The formation energy and volume per atom of crystals of space group C2/m

The calculations cover 6 crystals of space group C2/m. They were run with PBEsol in SIESTA. The table collects the resulting formation energy and volume per atom.

| crystal | formation energy (eV/atom) | volume per atom (Å³) |
|---|---|---|
| Al5Tl2 | 0.1384 | 20.85 |
| Al5In2 | 0.0881 | 19.41 |
| Al5Ga2 | 0.0053 | 16.47 |
| NaLi2Rh3O6 | -1.3380 | 9.93 |
| Sc2Sn2O7 | -2.4080 | 14.56 |
| Zr3Hf2O10 | -3.6207 | 10.79 |

The range of the formation energy runs from -3.6207 eV/atom for Zr3Hf2O10 to 0.1384 eV/atom for Al5Tl2. A larger volume per atom usually means a higher formation energy in this table. The link is a tendency, not an exact one.

An exception appears with Sc2Sn2O7 and NaLi2Rh3O6. Of the two, Sc2Sn2O7 has the larger volume per atom: 14.56 Å³ versus 9.93 Å³. Its formation energy, however, is lower: -2.4080 eV/atom versus -1.3380 eV/atom. The series Al5Ga2 0.0053 eV/atom, Al5In2 0.0881 eV/atom, Al5Tl2 0.1384 eV/atom replaces one element by the next one down its group. The formation energy goes up every time. Consider the 3 crystals that contain oxygen. Their formation energy averages -2.4556 eV/atom. For all other crystals, the average is 0.0773 eV/atom.